## Maximum gap near the Fermi level, distance to the site's neighbours and change in volume per atom, computed for point defects in crystals that contain copper

Calculations with PBEsol in GPAW gave the maximum gap near the Fermi level, distance to the site's neighbours and change in volume per atom of 14 point defects in crystals that contain copper shown in the table.

```
crystal     crystal structure                                                               defect  max. gap near the Fermi level (eV)  mean distance to neighbours (Å)  change in volume (%)
Cu2ZnSnSe4                I-4  Cd-doped, +2.4% biaxial strain in the (001) plane, cell of 32 atoms                               0.240                             2.62                 2.020
Cu3AgI4                 P-43m                                           Cd-doped, cell of 32 atoms                               0.743                             2.97                 1.820
BaCu2S2                I4/mmm                                           Cs-doped, cell of 25 atoms                               0.615                             3.31                 1.713
CuBS2                   I-42d                                           Be-doped, cell of 32 atoms                               1.692                             2.07                 1.631
Ga2Cu2SeS3                 C2                                                             12.5% Pd                               0.382                             2.39                 0.711
GaCuS2                  I-42d                                           Si-doped, cell of 32 atoms                               0.632                             2.29                 0.198
Cu3TeS3Cl                 R3m                                           Se-doped, cell of 32 atoms                               0.588                             2.37                 0.133
NbCu3Se4                P-43m                                           Re-doped, cell of 32 atoms                               0.745                             2.40                −0.258
VCu3Se4                 P-43m                                           Co-doped, cell of 32 atoms                               0.215                             2.31                −0.622
CdCu2SiSe4                I-4                                           Ag-doped, cell of 32 atoms                               0.410                             2.56                −0.703
LiCu3I4                 P-43m                                           Br-doped, cell of 32 atoms                               1.516                             2.49                −1.188
KTiCuN2                 P-4m2                                                             16.7% Sr                               0.956                             2.76                −1.598
CdCu2SnTe4              I-42m                                                              6.25% S                               0.241                             2.42                −2.032
Cu4I3Cl                 P-42m                       8.33% S, −1% biaxial strain in the (001) plane                               0.862                             2.18                −2.054
```

Of all entries, Be-doped CuBS2 has the largest maximum gap near the Fermi level, at 1.692 eV, and Co-doped VCu3Se4 the smallest, at 0.215 eV. No clear dependence of maximum gap near the Fermi level on change in volume per atom is apparent in these data. CdCu2SnTe4 with 6.25% S and Cu4I3Cl with 8.33% S have nearly the same change in volume per atom (−2.032 % and −2.054 %) but clearly different maximum gap near the Fermi level (0.241 eV and 0.862 eV).